# Results for lithium-doped crystals: maximum atomic spin moment, substitution energy and maximum gap near the Fermi level

Computed values of the maximum atomic spin moment, substitution energy and maximum gap near the Fermi level are given for 12 lithium-doped crystals. We used r2SCAN within VASP 6.6.1.

| crystal | crystal structure | defect | max. spin moment of an atom (μB) | substitution energy (eV) | max. gap near the Fermi level (eV) |
|---|---|---|---|---|---|
| GeNi2O4 | spinel | Li-doped, cell of 28 atoms | 1.629 | −1.115 | 1.5 |
| ZnAlGaO4 | Imma | Li-doped, cell of 28 atoms | 0.120 | 1.395 | 4.2 |
| La2MgMnO6 | R-3 | Li-doped, cell of 40 atoms | 2.700 | 3.444 | 2.7 |
| SiC | P3m1 | Li-doped, cell of 70 atoms | 0.315 | 5.433 | 1.1 |
| MgCdC2O6 | R-3 | Li-doped, cell of 40 atoms | 0.060 | 3.950 | 4.3 |
| MgSnO3 | R-3 | Li-doped, cell of 40 atoms | 0.128 | 4.339 | 3.5 |
| Mg2ZnO3 | P2/m | Li-doped, cell of 48 atoms | 0.079 | 0.217 | 3.7 |
| MgO2 | Pa-3 | Li-doped, cell of 48 atoms | 0.075 | 3.632 | 4.4 |
| MgScGaO4 | R3m | Li-doped, cell of 28 atoms | 0.221 | 4.175 | 3.8 |
| Si3N4 | P6_3/m | Li-doped, cell of 42 atoms | 0.543 | 7.415 | 4.1 |
| BiFeO3 | R3c | Li-doped, cell of 40 atoms | 3.956 | 0.973 | 0.7 |
| GeO2 | rutile | Li-doped, cell of 24 atoms | 0.346 | 6.130 | 2.3 |

A larger maximum gap near the Fermi level usually goes with a smaller maximum atomic spin moment in this set. An exception appears for Li-doped La2MgMnO6 and Li-doped SiC. Their maximum gaps near the Fermi level are 2.7 eV and 1.1 eV, so the maximum gap near the Fermi level of Li-doped La2MgMnO6 is larger. Their maximum atomic spin moments are 2.700 μB and 0.315 μB, so the maximum atomic spin moment of Li-doped La2MgMnO6 is larger. The trend likewise fails for Li-doped Si3N4 and Li-doped MgSnO3. With 4.1 eV against 3.5 eV, Li-doped Si3N4 has the larger maximum gap near the Fermi level. The maximum atomic spin moment of Li-doped Si3N4 (0.543 μB) is still larger than that of Li-doped MgSnO3 (0.128 μB). The maximum atomic spin moment spans from 0.060 μB for Li-doped MgCdC2O6 to 3.956 μB for Li-doped BiFeO3.

All defects are neutral, and their energies are given for exchange of atoms with the pure elements.